Single layers, calculated in-plane Young's modulus and mean nearest-neighbour distance

The table below lists the in-plane Young's modulus and mean nearest-neighbour distance of 8 single layers, all calculated with PET-OMat-S in UPET.

| crystal | in-plane Young's modulus (N/m) | mean nearest-neighbour distance (Å) |
|---|---|---|
| In6Te2Se3S | 43.1 | 2.6799 |
| SiPbAs2 | 62.9 | 2.4822 |
| SnPbCl4 | 15.9 | 2.9019 |
| PtSe2 | 54.9 | 2.5294 |
| SnPbAs2 | 46.8 | 2.6894 |
| SnSe2 | 51.6 | 2.7455 |
| Sb | 27.2 | 2.8895 |
| NbSe2 | 51.9 | 2.6264 |

On the whole, crystals with a larger mean nearest-neighbour distance have a lower in-plane Young's modulus. The tendency is not without exceptions. SnSe2 goes against this: its mean nearest-neighbour distance is larger than that of In6Te2Se3S (2.7455 Å against 2.6799 Å), yet its in-plane Young's modulus is higher (51.6 N/m against 43.1 N/m).